Crystals that contain boron compared by density of states near the Fermi level, volume per atom and density

Using CP2K at the LDA level, we computed the density of states near the Fermi level, volume per atom and density of 13 crystals that contain boron. The table collects these results. The mean atomic mass is included for comparison. It is taken from the formula and does not depend on the calculations.

| crystal | structure | DOS within 0.2 eV of the Fermi level (states/eV per atom) | volume per atom (Å³) | density (g/cm³) | mean atomic mass (u) |
|---|---|---|---|---|---|
| InBPN | P-6m2 | 0.8 | 16.717 | 4.237 | 42.65 |
| FeB4 | Pnnm | 0.3 | 6.865 | 4.794 | 19.82 |
| FeB | Pnma | 0.8 | 7.536 | 7.343 | 33.33 |
| V3B4 | Immm | 0.4 | 8.133 | 5.719 | 28.01 |
| MoB2 | P6/mmm | 0.5 | 8.464 | 7.688 | 39.19 |
| B4SbN3 | Pmm2 | 0.2 | 12.992 | 3.308 | 25.88 |
| Cr3TlB4 | Pmmm | 0.7 | 9.445 | 8.869 | 50.45 |
| BSbAs2 | P-3m1 | 0.3 | 18.575 | 6.312 | 70.60 |
| AlBSbAs | P3m1 | 0.2 | 20.067 | 4.851 | 58.62 |
| Y2AlBN4 | Pmm2 | 0.0 | 11.934 | 4.725 | 33.95 |
| Al2B2SbN3 | Amm2 | 0.2 | 13.687 | 3.630 | 29.92 |
| In4BSb4As | R-3m | 0.5 | 23.603 | 7.261 | 103.21 |
| Al3BSb2N2 | Pm | 0.3 | 15.954 | 4.726 | 45.41 |

No crystal in the table exceeds In4BSb4As in volume per atom (23.603 Å³), and none falls below FeB4 (6.865 Å³). In most cases, the crystal with the larger volume per atom also has the higher mean atomic mass.

A counterexample is found in B4SbN3 and FeB: 12.992 Å³ against 7.536 Å³ in volume per atom, so B4SbN3 has the larger volume per atom, but 25.88 u against 33.33 u in mean atomic mass, so its mean atomic mass is lower. The 3 crystals that contain arsenic have a mean volume per atom of 20.748 Å³, the others one of 11.173 Å³.